We calculated the degree of spin polarisation near the Fermi level, net spin moment per atom and density of states near the Fermi level for 10 crystals of three elements with PBE+rVV10L in VASP, and the results are listed below.

| crystal | structure | degree of spin polarisation (%) | net moment per atom (μB) | DOS within 0.2 eV of the Fermi level (states/eV per atom) |
|---|---|---|---|---|
| VMoSi | half-Heusler | 2.8 | 0.35 | 0.7 |
| MnZnNi2 | Pmmm | 3.5 | 1.08 | 0.4 |
| VWSi | half-Heusler | 10.0 | 0.34 | 0.8 |
| Hf2CrN3 | P-3m1 | 10.9 | 0.32 | 0.3 |
| HfMoSe4 | P4/mmm | 25.0 | 0.33 | 0.5 |
| Mn2FePt | P4/mmm | 51.5 | 1.76 | 0.9 |
| Fe6NiPt | P4/mmm | 62.0 | 2.17 | 0.9 |
| Co6NiPt | P4/mmm | 71.8 | 1.40 | 1.1 |
| Mn2FeCo | P4/mmm | 79.8 | 1.76 | 1.0 |
| V3Ge4Sn | P-43m | 89.0 | 0.36 | 1.0 |

Crystals with a higher degree of spin polarisation near the Fermi level mostly have a higher density of states near the Fermi level as well. Here is one case that does not fit: the degree of spin polarisation near the Fermi level is 10.9 % for Hf2CrN3 and 2.8 % for VMoSi, while the density of states near the Fermi level is 0.3 states/eV per atom for Hf2CrN3 and 0.7 states/eV per atom for VMoSi, so Hf2CrN3 has the lower density of states near the Fermi level of the two. Likewise, HfMoSe4 has a higher degree of spin polarisation near the Fermi level than VWSi (25.0 % and 10.0 %), and still its density of states near the Fermi level (0.5 states/eV per atom) is lower than that of VWSi (0.8 states/eV per atom). The 3 crystals that contain platinum have a mean density of states near the Fermi level of 1.0 states/eV per atom. For the others, the mean is 0.7 states/eV per atom. The density of states near the Fermi level runs from 0.3 states/eV per atom for Hf2CrN3 up to 1.1 states/eV per atom for Co6NiPt.